Here are 16 films that contain phosphorus with their mean nearest-neighbour distance and surface energy. Every value was computed with MACE-MPA-0, and the runs were done in MACE.

\begin{tabular}{lrrrr}
\hline
crystal & crystal structure & film & mean nearest-neighbour distance (Å) & surface energy (J/m²) \\
\hline
SrCd2SbP(11-20) & P3m1 & 6.8 Å & 2.790 & 0.5 \\
Al4GaP5(11-20) & R3m & 5.8 Å & 2.324 & 0.8 \\
Ga2AsP(11-20) & R3m & 4.0 Å & 2.356 & 0.6 \\
Cu2P2O7(110) & C2/m & 10.4 Å & 1.610 & 0.3 \\
Ru2AsP(010) & Pmc2\_1 & 6.5 Å & 2.279 & 1.7 \\
Al2InP3(11-20) & P3m1 & 8.0 Å & 2.373 & 0.7 \\
AlP(110) & zinc blende & 7.8 Å & 2.333 & 0.8 \\
Al2SbP(11-20) & R3m & 4.1 Å & 2.401 & 0.5 \\
Ga4SbAsP2(11-20) & R3m & 6.1 Å & 2.397 & 0.5 \\
VP(10-10) & NiAs type & 5.3 Å & 2.372 & 1.6 \\
NiPb3P4(100) & I-42m & 11.9 Å & 2.397 & 0.1 \\
Al3AsP2(010) & Imm2 & 17.6 Å & 2.371 & 0.9 \\
Ag3PSe4(100) & Pmn2\_1 & 15.7 Å & 2.389 & 0.2 \\
InBP2(11-20) & P3m1 & 3.6 Å & 2.046 & 0.1 \\
MgNi2P(100) & Pnma & 12.8 Å & 2.338 & 1.5 \\
Al3Ga2P5(010) & Cm & 3.9 Å & 2.316 & 0.7 \\
\hline
\end{tabular}

At the top of the range, the mean nearest-neighbour distance of SrCd2SbP(11-20) is largest, at 2.790 Å. At the bottom sits Cu2P2O7(110), with 1.610 Å. Sorting by mean nearest-neighbour distance leaves the surface energy without a clear pattern.